Computed defect formation energy and density of states near the Fermi level for boron interstitials

Listed here are 11 boron interstitials together with their defect formation energy and density of states near the Fermi level, which were computed with PBEsol using Quantum ESPRESSO.

```
crystal  crystal structure                            defect  defect formation energy (eV)  DOS within 0.4 eV of the Fermi level (states/eV per atom)
TiSi2                 Fddd  B interstitial, cell of 37 atoms                          0.71                                                      0.310
CaMgNi4              F-43m  B interstitial, cell of 25 atoms                          0.93                                                      0.804
ZrCu5                F-43m  B interstitial, cell of 25 atoms                          1.26                                                      0.397
Al6Fe                 Cmcm  B interstitial, cell of 29 atoms                          1.48                                                      0.375
HfSi                  Pnma  B interstitial, cell of 33 atoms                          1.75                                                      0.315
YAl2           cubic Laves  B interstitial, cell of 25 atoms                          1.81                                                      0.420
ScSe             NiAs type  B interstitial, cell of 37 atoms                          2.68                                                      0.660
RuSi             CsCl type  B interstitial, cell of 33 atoms                          2.96                                                      0.266
Zr3CN2               P-3m1  B interstitial, cell of 25 atoms                          3.32                                                      0.272
WMoN2             P6_3/mmc  B interstitial, cell of 33 atoms                          4.21                                                      0.360
WMo3N4               P-6m2  B interstitial, cell of 33 atoms                          4.84                                                      0.435
```

The density of states near the Fermi level and the defect formation energy show no clear relation to each other in this table. The defect formation energy is highest for the B interstitial in WMo3N4, at 4.84 eV, and lowest for the B interstitial in TiSi2, at 0.71 eV.

Only neutral defects are treated, and the energies assume that atoms are exchanged with the pure elements.